### Ionisation energy, electron affinity and band gap in films with (110) faces

Below are 9 films with (110) faces. For each, the ionisation energy, electron affinity and band gap are given. The values come from PBE0@PBE calculations in GPAW. Before these calculations, the structures were relaxed with LDA.

```
crystal	crystal structure	film	ionisation energy (eV)	electron affinity (eV)	band gap (eV)
CaF2(110)	fluorite	3.8 Å	9.45	0.7	8.780
CsTl2Cl3(110)	–	8 Å, Tl at the surface	7.28	3.2	4.103
BaS(110)	rock salt	4.4 Å	5.02	1.0	4.027
GaN(110)	zinc blende	9.5 Å	6.99	3.3	3.642
CsRb2Cl3(110)	–	8 Å, Rb at the surface	7.02	0.7	6.272
SiC(110)	zinc blende	4.6 Å, H-capped	6.26	1.9	4.364
InSb(110)	–	11 Å, Sb at the surface	5.13	3.4	1.741
IrSbS(110)	Pmn2_1	12.1 Å	5.68	4.3	1.385
SiS2(110)	I-42d	13.3 Å	7.81	3.7	4.163
```

The largest band gap belongs to CaF2(110), at 8.780 eV. The smallest band gap belongs to IrSbS(110), at 1.385 eV. There is a negative tendency. Where the electron affinity is larger, the band gap is mostly smaller. Compare SiS2(110) and BaS(110). The electron affinity of SiS2(110) is larger: 3.7 eV against 1.0 eV. But its band gap is larger: 4.163 eV against 4.027 eV.